For 19 films with (100) faces we calculated the mean nearest-neighbour distance and surface energy with SevenNet-l3i5, using SevenNet, and collected the results in the table below.

| crystal | crystal structure | film | mean nearest-neighbour distance (Å) | surface energy (J/m²) |
|---|---|---|---|---|
| TiCoSi(100) | Pnma | 12.1 Å | 2.3516 | 2.2 |
| TiMo(100) | Cmmm | 14.3 Å | 2.6812 | 2.1 |
| FeNi3(100) | Pmmn | 8.0 Å | 2.4621 | 2.0 |
| TiNbCu2(100) | P2/m | 14.4 Å | 2.6198 | 1.9 |
| Ni3Cu(100) | I4/mmm | 5.3 Å | 2.4438 | 1.8 |
| SiGeN2O(100) | P2_1 | 19.1 Å | 1.6978 | 1.7 |
| TiAl3(100) | I4/mmm | 3.8 Å | 2.7163 | 1.5 |
| Hf4CN(100) | Cmmm | 11.3 Å | 2.2220 | 1.5 |
| ZrHfTi2N4(100) | I4/mmm | 8.8 Å | 2.1227 | 1.4 |
| ZrGa3(100) | I4/mmm | 5.9 Å | 2.7804 | 1.3 |
| NaNiO2(100) | C2/m | 7.5 Å | 2.0085 | 1.1 |
| CoSbS(100) | Pmn2_1 | 8.9 Å | 2.2746 | 0.9 |
| SrCu2Ge2(100) | I4/mmm | 6.3 Å | 2.5974 | 0.8 |
| NbAs2(100) | C2/m | 4.1 Å | 2.6008 | 0.8 |
| HfSnO4(100) | Cmmm | 6.7 Å | 2.0201 | 0.8 |
| TaNbO5(100) | Pmn2_1 | 3.9 Å | 1.8643 | 0.5 |
| HfTiO4(100) | C2/m | 6.0 Å | 1.9086 | 0.5 |
| Al2Ga(100) | C2/m | 14.1 Å | 2.8031 | 0.4 |
| GaSb(100) | I-4m2 | 13.6 Å | 2.8442 | 0.3 |

In this table the mean nearest-neighbour distance and the surface energy show no clear relation. With mean nearest-neighbour distances of 2.6198 Å and 2.5974 Å, TiNbCu2(100) and SrCu2Ge2(100) are nearly alike in this respect. Their surface energies, however, are 1.9 J/m² and 0.8 J/m². The mean nearest-neighbour distance ranges from 1.6978 Å for SiGeN2O(100) to 2.8442 Å for GaSb(100).